## Point defects in crystals that contain carbon: defect formation energy, outward shift of the neighbours and maximum shift of a host atom

This table holds the defect formation energy, outward shift of the neighbours and maximum shift of a host atom of 11 point defects in crystals that contain carbon. The numbers come from PET-MAD-S 1.6 calculations run in UPET 0.3.1.

\begin{tabular}{lrrrrr}
\hline
crystal & crystal structure & defect & defect formation energy (eV) & mean outward shift of neighbours (Å) & max. shift of a host atom (Å) \\
\hline
SiC & P6\_3mc & Si-on-C antisite (site 1 of 2), cell of 32 atoms & 5.77 & 0.23 & 0.3 \\
TaSiC2 & P3m1 & Si vacancy (site 1 of 2), cell of 31 atoms & 5.84 & 0.20 & 0.2 \\
Zr3HfC4 & Pm-3m & C vacancy (next to 2 Hf and 4 Zr), cell of 31 atoms & 1.16 & 0.11 & 0.1 \\
Hf2Ti4C3N3 & C2 & Ti vacancy (site 1 of 2), cell of 35 atoms & 5.64 & 0.10 & 0.1 \\
ZrTa2C3 & P-3m1 & C vacancy (next to 6 Ta), cell of 23 atoms & 0.96 & 0.07 & 0.1 \\
Hf2Ta3C5 & C2/m & Ta vacancy (site 2 of 2), cell of 29 atoms & 5.40 & 0.07 & 0.1 \\
Si2GeC & R3m & Ge-on-Si antisite (4-fold site), cell of 28 atoms & 0.56 & 0.04 & 0.1 \\
TaAl2C2 & P6\_3/mmc & C vacancy, cell of 39 atoms & 0.52 & 0.00 & 0.1 \\
BAsC2 & Pmm2 & C-on-B antisite, +1\% biaxial strain in the (100) plane, cell of 32 atoms & 1.96 & -0.06 & 0.1 \\
Si2GeSnC2 & Cm & Ge vacancy, cell of 35 atoms & 1.11 & -0.21 & 0.4 \\
SiGe2C & P-4m2 & C-on-Si antisite, cell of 32 atoms & 0.76 & -0.26 & 0.3 \\
\hline
\end{tabular}

Compare the outward shift of the neighbours and defect formation energy columns. Mostly, where the outward shift of the neighbours is larger, the defect formation energy is higher too. The trend is not strict. For the C vacancy in ZrTa2C3 the outward shift of the neighbours is 0.07 Å, for the C-on-B antisite in BAsC2 it is -0.06 Å. So the C vacancy in ZrTa2C3 has the larger outward shift of the neighbours. But the defect formation energy of the C vacancy in ZrTa2C3 (0.96 eV) is lower than that of the C-on-B antisite in BAsC2 (1.96 eV). Likewise, the Ge-on-Si antisite in Si2GeC does not follow the trend when set against the Ge vacancy in Si2GeSnC2. Its outward shift of the neighbours is larger (0.04 Å versus -0.21 Å). But its defect formation energy is lower (0.56 eV versus 1.11 eV). 3 crystals in the table contain germanium. Their mean outward shift of the neighbours is -0.14 Å. For the others, the mean is 0.09 Å. The outward shift of the neighbours spans from -0.26 Å for the C-on-Si antisite in SiGe2C to 0.23 Å for the Si-on-C antisite in SiC. We treat neutral defects only. The energies assume exchange of atoms with the pure elements.